We calculate the Young's modulus and elastic constant C13 of 14 crystals of space group I4/m with SevenNet-0, using SevenNet 0.13.0, and collect the results in the table below.

| crystal | Young's modulus (GPa) | C13 (GPa) |
|---|---|---|
| HfTi4N4 | 296.63 | 140 |
| Na4TaO4 | 45.42 | 37 |
| Zr4HfS10 | 76.87 | 91 |
| Ni2Pt12Ru | 131.69 | 208 |
| Ni2CuPt12 | 124.17 | 201 |
| Na4PtO4 | 27.43 | 33 |
| CrNi4 | 181.67 | 169 |
| Zr4HfSe10 | 56.44 | 71 |
| TaPt4 | 115.38 | 232 |
| Sr2LiRuO6 | 86.21 | 79 |
| TaAg4 | 55.36 | 107 |
| Cd4HgO5 | 101.29 | 109 |
| Sr2CuTeO6 | 77.81 | 84 |
| FeNi2Pt12 | 123.81 | 207 |

The Young's modulus spans from 27.43 GPa for Na4PtO4 to 296.63 GPa for HfTi4N4. Crystals with a higher Young's modulus mostly have a higher elastic constant C13 as well.

A case that does not fit is the comparison of HfTi4N4 (Young's modulus 296.63 GPa, elastic constant C13 140 GPa) with TaPt4 (Young's modulus 115.38 GPa, elastic constant C13 232 GPa), where the higher Young's modulus is accompanied by a lower elastic constant C13. Grouping the 5 crystals that contain oxygen gives a mean Young's modulus of 67.63 GPa. Outside this group the mean is 129.11 GPa.